Point defects in crystals that contain nickel: change in volume per atom and density of states near the Fermi level

Here, 12 point defects in crystals that contain nickel are listed with their change in volume per atom and density of states near the Fermi level. Each value was computed with PBE in VASP.

| crystal | crystal structure | defect | change in volume (%) | DOS within 0.4 eV of the Fermi level (states/eV per atom) |
|---|---|---|---|---|
| NiSi2 | fluorite | Ru-doped, cell of 24 atoms | 1.398 | 0.277 |
| Al3Ni | R-3m | 8.33% Cd | 2.924 | 0.368 |
| AlGaNi2 | P4/mmm | 25% Si | -1.162 | 0.407 |
| AlNi | R-3m | Au-doped, +1.6% biaxial strain in the (0001) plane, cell of 32 atoms | 1.099 | 0.488 |
| TiNiSi2 | P4/mmm | Co-doped, cell of 32 atoms | -0.160 | 0.543 |
| InNi3Bi | P-6m2 | Ga-doped, cell of 30 atoms | -1.086 | 0.696 |
| MnNiP | P-62m | Se-doped, cell of 27 atoms | 2.350 | 0.698 |
| HfNi2 | cubic Laves | Pt-doped, cell of 24 atoms | 1.732 | 0.760 |
| CoNiTe2 | P-3m1 | 5.56% Sb | -0.280 | 0.776 |
| Fe3CoNi8 | Pmmm | 6.25% Au | 3.090 | 0.864 |
| FeCo2Ni | P4/mmm | 12.5% Zn | 0.688 | 0.940 |
| La7Ni3 | P6_3mc | 16.7% Pd | 1.397 | 1.193 |

- Among these crystals, the density of states near the Fermi level is highest for La7Ni3 with 16.7% Pd, with 1.193 states/eV per atom. It is lowest for Ru-doped NiSi2, with 0.277 states/eV per atom.
- In this table, the change in volume per atom and the density of states near the Fermi level are not clearly related.
- I split the table into two groups. The 3 crystals that contain aluminium have a mean density of states near the Fermi level of 0.421 states/eV per atom. For the rest, the mean is 0.750 states/eV per atom.
- Compare Ru-doped NiSi2 and La7Ni3 with 16.7% Pd. Their change in volume per atom is almost the same, 1.398 % and 1.397 %. Their density of states near the Fermi level is not, with 0.277 states/eV per atom for Ru-doped NiSi2 and 1.193 states/eV per atom for La7Ni3 with 16.7% Pd.